The table lists minimum direct gap and electron affinity for 15 films with (110) faces. All values were calculated at the PBE level with Quantum ESPRESSO 7.5.

```
crystal        crystal structure                     film  minimum direct gap (eV)  electron affinity (eV)
Ge2N2O(110)                 Imm2                    8.8 Å                      1.9                   5.143
ZnGeP2(110)                I-42d                    5.8 Å                      0.5                   5.080
MgO(110)               rock salt                   22.5 Å                      2.1                   2.524
LiSi2N3(110)              Cmc2_1                    4.6 Å                      3.4                   1.987
GaAs(110)            zinc blende                   10.2 Å                      0.9                   4.063
MgZnO2(110)               P4/mmm                    8.6 Å                      2.5                   3.393
LaOF(110)           half-Heusler                    8.2 Å                      3.9                   1.105
BaCl2(110)              fluorite                   10.3 Å                      4.8                   1.455
B7P5N2(110)                    –   11 Å, N at the surface                      0.9                   4.592
CdSe(110)                      –  13 Å, Se at the surface                      1.1                   4.600
TiO2(110)                   C2/m                    3.6 Å                      3.2                   4.310
YNbO4(110)                  C2/c                    9.6 Å                      3.7                   1.936
SiGeSn2(110)                C2/m          6.1 Å, H-capped                      1.7                   3.577
Ba3ZnP2S(110)             P4/mmm                    9.9 Å                      0.5                   2.805
BAs(110)             zinc blende                   10.2 Å                      1.6                   4.712
```

A larger electron affinity mostly goes with a smaller minimum direct gap. One exception: electron affinity is 5.143 eV for Ge2N2O(110) and 2.805 eV for Ba3ZnP2S(110), while minimum direct gap is 1.9 eV for Ge2N2O(110) and 0.5 eV for Ba3ZnP2S(110), so the minimum direct gap of Ge2N2O(110) is larger despite its larger electron affinity. Mean minimum direct gap: 0.6 eV for the 3 crystals that contain phosphorus, 2.6 eV for the rest.